# Table of point defects in crystals that contain molybdenum with their distance to the site's neighbours and change in volume per atom

For 13 point defects in crystals that contain molybdenum, the table gives the distance to the site's neighbours and change in volume per atom that PET-MAD-S 1.6 calculations in UPET 0.3.1 yield.

| crystal | crystal structure | defect | mean distance to neighbours (Å) | change in volume (%) |
|---|---|---|---|---|
| ReMoO6 | P4mm | Ta-doped, cell of 32 atoms | 1.974 | 1.91 |
| MoSiC2 | P3m1 | N-doped, cell of 48 atoms | 1.992 | −0.40 |
| W3MoO12 | P4 | 8.33% F | 2.025 | 0.64 |
| MoH | P4_2/mmc | 25% F | 2.110 | 11.15 |
| TiMoN | I-4m2 | 10% C, +0.8% biaxial strain in the (001) plane | 2.113 | 0.51 |
| TiMoN2 | P-6m2 | 5.56% C, +0.8% biaxial strain in the (0001) plane | 2.170 | 0.19 |
| TiMo3CN3 | P3m1 | O-doped, cell of 32 atoms | 2.249 | −0.17 |
| W2MoSi6 | C222 | Sb-doped, cell of 36 atoms | 2.710 | 2.09 |
| WMo | CsCl type | 12.5% Nb | 2.761 | 0.41 |
| GaMo3 | Pm-3n | Ge-doped, cell of 32 atoms | 2.767 | −0.13 |
| NbW2Mo | Pmmm | 12.5% Ta | 2.769 | −0.03 |
| NbMo2 | Fmmm | 25% Ta | 2.797 | −0.15 |
| TiTaMo2 | Heusler | Hf-doped, cell of 32 atoms | 2.816 | 0.79 |

Knowing the change in volume per atom of a crystal in this table tells us little about its distance to the site's neighbours. The change in volume per atom ranges from −0.40 % for N-doped MoSiC2 to 11.15 % for MoH with 25% F.